The following table gives the mean nearest-neighbour distance, elastic constant C13 and Young's modulus for 16 crystals of space group P-4m2. Every entry is the result of a PET-OMat-S+D3(BJ) calculation performed with UPET.

```
crystal     mean nearest-neighbour distance (Å)  C13 (GPa)  Young's modulus (GPa)
ZrTiCo2Bi2                                2.617       67.1                 174.95
YScN2                                     2.158      116.9                 100.31
ZrTiCo2P2                                 2.374      113.9                 264.38
AlInAs2                                   2.512       49.5                  79.38
ZrTiCo2As2                                2.439       94.9                 233.89
Cd4TeS3                                   2.584       47.4                  37.83
ScInN2                                    2.118      110.9                 119.79
CdHgI4                                    2.828       10.7                  15.37
Zn2SeS                                    2.370       56.7                  80.21
YGaN2                                     2.073      109.5                  92.58
AlGaIn2As4                                2.518       48.2                  76.95
CsRbMgSe2                                 3.010       17.4                  25.77
Cd2TeS                                    2.633       41.3                  36.37
Ga3InAs4                                  2.491       49.1                  83.90
Mg2SeS                                    2.476       47.4                  43.70
AlGaIn2P4                                 2.418       58.3                  94.71
```

There is a tendency, though not a strict one, for the elastic constant C13 to decrease as the mean nearest-neighbour distance increases. I note an exception in ZrTiCo2Bi2 and Mg2SeS. Although ZrTiCo2Bi2 has a larger mean nearest-neighbour distance (2.617 Å) than Mg2SeS (2.476 Å), its elastic constant C13 of 67.1 GPa is higher than the 47.4 GPa found for Mg2SeS. The mean nearest-neighbour distance ranges from 2.073 Å for YGaN2 to 3.010 Å for CsRbMgSe2.